All elastic constant C12, refractive index and elastic constant C33 values for the 13 crystals of space group I4/mmm below were calculated in Quantum ESPRESSO at the PBEsol level.

```json
[
  {"crystal": "Al2GaN3", "C12 (GPa)": 21.18, "long-wavelength refractive index": 2.45, "C33 (GPa)": 415.60},
  {"crystal": "Mg2ZnO3", "C12 (GPa)": 71.42, "long-wavelength refractive index": 1.97, "C33 (GPa)": 283.21},
  {"crystal": "CaC2", "C12 (GPa)": 31.93, "long-wavelength refractive index": 2.05, "C33 (GPa)": 249.95},
  {"crystal": "SrC2", "C12 (GPa)": 32.53, "long-wavelength refractive index": 1.93, "C33 (GPa)": 196.27},
  {"crystal": "Li2SiN2", "C12 (GPa)": 23.09, "long-wavelength refractive index": 2.12, "C33 (GPa)": 151.07},
  {"crystal": "BaO2", "C12 (GPa)": 71.64, "long-wavelength refractive index": 1.91, "C33 (GPa)": 146.69},
  {"crystal": "Li2GeN2", "C12 (GPa)": 19.19, "long-wavelength refractive index": 2.09, "C33 (GPa)": 145.76},
  {"crystal": "Li2CN2", "C12 (GPa)": 31.56, "long-wavelength refractive index": 1.66, "C33 (GPa)": 139.54},
  {"crystal": "Zn3Br4F2", "C12 (GPa)": 26.84, "long-wavelength refractive index": 1.91, "C33 (GPa)": 120.26},
  {"crystal": "Zn2CdBr4F2", "C12 (GPa)": 23.98, "long-wavelength refractive index": 1.94, "C33 (GPa)": 119.98},
  {"crystal": "K2HgO2", "C12 (GPa)": 18.54, "long-wavelength refractive index": 1.78, "C33 (GPa)": 102.99},
  {"crystal": "K2MgH4", "C12 (GPa)": 13.63, "long-wavelength refractive index": 1.82, "C33 (GPa)": 46.23},
  {"crystal": "Cs2SnBr4Cl2", "C12 (GPa)": 4.91, "long-wavelength refractive index": 1.85, "C33 (GPa)": 17.34}
]
```

Among the entries, Al2GaN3 has the highest refractive index at 2.45, while Li2CN2 has the lowest, at 1.66. In general, a higher elastic constant C33 goes along with a higher refractive index in this set. This is not without exceptions. Mg2ZnO3, whose elastic constant C33 of 283.21 GPa is higher than that of Li2SiN2 (151.07 GPa), has a refractive index of 1.97, which is lower than the 2.12 of Li2SiN2.